**Elastic constant C11 and lattice parameter a for a set of crystals with the cubic perovskite structure**

For 14 crystals with the cubic perovskite structure, the elastic constant C11 and lattice parameter a were calculated with PET-OMat-S, using UPET, and are given below.

| crystal | C11 (GPa) | a (Å) |
|---|---|---|
| CsSrI3 | 29.6 | 6.48 |
| CsPbI3 | 35.0 | 6.40 |
| KGeI3 | 41.9 | 5.96 |
| CsCdBr3 | 44.4 | 5.62 |
| CsHgCl3 | 44.8 | 5.40 |
| MgCoO3 | 88.4 | 3.69 |
| CsCaF3 | 91.8 | 4.58 |
| YMnS3 | 112.9 | 4.59 |
| KPdF3 | 122.4 | 4.30 |
| CrPbO3 | 167.4 | 3.90 |
| BaTiO3 | 275.2 | 4.03 |
| PbTiO3 | 277.3 | 3.97 |
| TiVO3 | 283.0 | 3.86 |
| KTaO3 | 407.8 | 4.03 |

Crystals with a higher elastic constant C11 mostly had a smaller lattice parameter a. The tendency did not hold for BaTiO3 and MgCoO3. BaTiO3 had an elastic constant C11 of 275.2 GPa and a lattice parameter a of 4.03 Å, while MgCoO3 had 88.4 GPa and 3.69 Å, so the higher elastic constant C11 came with the larger lattice parameter a. Another exception concerned KTaO3 and CrPbO3. Although KTaO3 had the higher elastic constant C11, at 407.8 GPa against 167.4 GPa, its lattice parameter a was larger, at 4.03 Å against 3.90 Å for CrPbO3.